**Calculated density and mean nearest-neighbour distance of crystals of space group R-3m**

The table below lists the density and mean nearest-neighbour distance of 7 crystals of space group R-3m, all calculated with SevenNet-0 in SevenNet.

| crystal | density (g/cm³) | mean nearest-neighbour distance (Å) |
|---|---|---|
| Ta3VC4 | 12.42 | 2.19 |
| CoAg | 9.50 | 2.71 |
| SiGe5N8 | 6.00 | 1.93 |
| Ca2BrN | 3.48 | 2.63 |
| Li3Ni3TeO8 | 4.88 | 2.02 |
| NiIr | 16.17 | 2.59 |
| Hf2SiC | 10.45 | 2.42 |

For this set of crystals, the density neither rises nor falls in any recognisable way with the mean nearest-neighbour distance. The mean nearest-neighbour distance is largest for CoAg, at 2.71 Å, and smallest for SiGe5N8, at 1.93 Å.